For 9 crystals of space group Immm, we collect here the minimum direct gap and effective electron mass as calculated with PBE using CP2K 2026.2.

| crystal | minimum direct gap (eV) | electron mass (mₑ) |
|---|---|---|
| NaLi2F3 | 7.2 | 0.69 |
| MgZn3F8 | 4.2 | 0.47 |
| MgCd3F8 | 3.6 | 0.47 |
| Mg4ZnO5 | 3.2 | 0.31 |
| Al2GaN3 | 2.6 | 0.37 |
| Y2TaNbO8 | 2.3 | 1.14 |
| HfSn3O8 | 1.4 | 0.25 |
| Lu2Al3N5 | 1.4 | 0.32 |
| Hf2GeO6 | 1.1 | 0.53 |

At one end of the range sits Y2TaNbO8, with an effective electron mass of 1.14 mₑ. At the other end is HfSn3O8, with 0.25 mₑ. No obvious connection between the minimum direct gap and the effective electron mass emerges from these values.